## Calculated bulk modulus and maximum zone-centre phonon frequency without LO shift of crystals that contain niobium

We ran MACE-MPA-0 calculations in MACE on 10 crystals that contain niobium and collected their bulk modulus and maximum zone-centre phonon frequency without LO shift in the table below.

| crystal | structure | bulk modulus (GPa) | max. phonon at Γ, no LO shift (cm⁻¹) |
|---|---|---|---|
| NbNi4P2 | P4_2/mnm | 199.95 | 401.1 |
| HfTi2Nb2N5 | R3m | 282.10 | 543.9 |
| Nb5P6 | P6_3/mcm | 119.36 | 325.9 |
| Ba2YNbO6 | P4/mmm | 122.05 | 752.2 |
| TiTaNb2Ru4 | Amm2 | 216.26 | 236.3 |
| Zr3NbC2N2 | R-3m | 273.53 | 574.3 |
| Hf2NbNiSi4 | Pm | 164.36 | 416.1 |
| TaNb3 | Pm-3n | 182.51 | 252.0 |
| NbSnC2 | P-4m2 | 88.37 | 412.8 |
| TiNbSiC | R3m | 162.94 | 546.1 |

The maximum zone-centre phonon frequency without LO shift ranges from 236.3 cm⁻¹ for TiTaNb2Ru4 up to 752.2 cm⁻¹ for Ba2YNbO6. Plotting the maximum zone-centre phonon frequency without LO shift against the bulk modulus for this set gives no clear pattern.